### Computed density, volume per atom and band gap for a set of crystals of space group P4/mmm that contain oxygen

For 13 crystals of space group P4/mmm that contain oxygen, the density, volume per atom and band gap given below were obtained from LDA calculations performed with Quantum ESPRESSO.

| crystal | density (g/cm³) | volume per atom (Å³) | band gap (eV) |
|---|---|---|---|
| Ca2SeO | 3.753 | 19.37 | 1.856 |
| MgZrAl2O6 | 4.749 | 9.28 | 1.989 |
| CaZrAl2O6 | 4.935 | 9.46 | 1.789 |
| SrFeSO2 | 5.161 | 13.35 | 0.000 |
| Sr2NbAlO6 | 5.578 | 11.64 | 0.514 |
| SrZrAl2O6 | 5.617 | 9.72 | 1.762 |
| Sr2TiNbO6 | 5.651 | 12.11 | 0.000 |
| Sr2TiMoO6 | 5.862 | 11.76 | 0.000 |
| BaZrSeO2 | 5.988 | 18.83 | 1.541 |
| BaZrAl2O6 | 6.173 | 10.18 | 1.733 |
| Sr2NbMoO6 | 6.179 | 12.36 | 0.000 |
| CdPdO2 | 8.830 | 11.79 | 0.000 |
| PbSbNO2 | 9.557 | 13.03 | 0.000 |

In general, a larger band gap is accompanied by a lower density. Not all crystals follow this pattern. The band gap is larger for BaZrAl2O6 (1.733 eV) than for SrFeSO2 (0.000 eV), whereas the density of BaZrAl2O6 (6.173 g/cm³) is higher than that of SrFeSO2 (5.161 g/cm³). The band gap decreases with each step down the group, as seen in the series MgZrAl2O6 1.989 eV, CaZrAl2O6 1.789 eV, SrZrAl2O6 1.762 eV, BaZrAl2O6 1.733 eV. The band gaps reported here were calculated with LDA, which usually yields values smaller than those measured.